This table gives calculated band gap, mean nearest-neighbour distance and density for 8 crystals of space group Fmmm that contain silicon. The method is PBE, and the calculations were done in VASP 6.6.1.

```
crystal     band gap (eV)  mean nearest-neighbour distance (Å)  density (g/cm³)
TiSiO4              3.356                                1.688              1.8
ZrSiO4              4.140                                1.736              2.1
SnSiO4              2.159                                1.721              2.5
HfSiO4              4.246                                1.729              3.1
SiSn                0.000                                2.543              4.2
Ti6TaNbSi8          0.000                                2.600              5.4
Ta2VSi6             0.000                                2.626              7.6
VW2Si4Ge2           0.000                                2.619              8.9
```

The band gap grows steadily along TiSiO4 3.356 eV, ZrSiO4 4.140 eV, HfSiO4 4.246 eV, where one element moves down its group. Crystals with a larger band gap tend to have a lower density. Not every crystal fits. HfSiO4 has the larger band gap (4.246 eV, against 3.356 eV for TiSiO4) but the higher density (3.1 g/cm³, against 1.8 g/cm³).